For each of 16 point defects in crystals that contain nitrogen, the table lists the density of states near the Fermi level and distance to the site's neighbours. These are computed values, obtained with r2SCAN as implemented in the unnamed code.

```
crystal    crystal structure                                           defect  DOS within 0.4 eV of the Fermi level (states/eV per atom)  mean distance to neighbours (Å)
Ti2AlN              P6_3/mmc                                           25% Si                                                      0.422                            2.815
ZrHfCN                   R3m                                         6.25% Pb                                                      0.170                            2.467
ZrHfN2                P4/mmm  6.25% Pb, +1% biaxial strain in the (001) plane                                                      0.315                            2.413
TiTaNb2N4               P3m1                       Sb-doped, cell of 32 atoms                                                      0.304                            2.355
Zr2CN                   R-3m                        B-doped, cell of 32 atoms                                                      0.254                            2.350
Ti4C3N                  R-3m                        P-doped, cell of 32 atoms                                                      0.194                            2.315
NbN                  WC type                       Li-doped, cell of 36 atoms                                                      0.216                            2.289
ZrNbN2                 P-6m2                        O-doped, cell of 36 atoms                                                      0.370                            2.287
Nb2CN                   R-3m                       Zr-doped, cell of 28 atoms                                                      0.306                            2.260
WMo3N4                  P3m1                                          4.17% O                                                      0.403                            2.250
HfN                rock salt                       Sn-doped, cell of 54 atoms                                                      0.277                            2.249
Zr2Ti3N5                R-3m                       Hf-doped, cell of 40 atoms                                                      0.373                            2.223
Ta4NbN5                P-6m2                                            20% C                                                      0.260                            2.222
Ti3Nb2CN4                 Cm                       Ta-doped, cell of 30 atoms                                                      0.387                            2.175
TaNbN2                   P-6                        H-doped, cell of 36 atoms                                                      0.177                            2.136
AlGa3AsN3               P3m1                                          16.7% C                                                      0.103                            2.001
```

In this table, the distance to the site's neighbours and the density of states near the Fermi level show no clear relation. With a distance to the site's neighbours of 2.250 Å for WMo3N4 with 4.17% O and 2.222 Å for Ta4NbN5 with 20% C, the two are almost equal in distance to the site's neighbours. Their density of states near the Fermi level, however, differs clearly: 0.403 states/eV per atom against 0.260 states/eV per atom. No crystal in the table exceeds the density of states near the Fermi level of Ti2AlN with 25% Si, which is 0.422 states/eV per atom, and none falls below that of AlGa3AsN3 with 16.7% C, which is 0.103 states/eV per atom.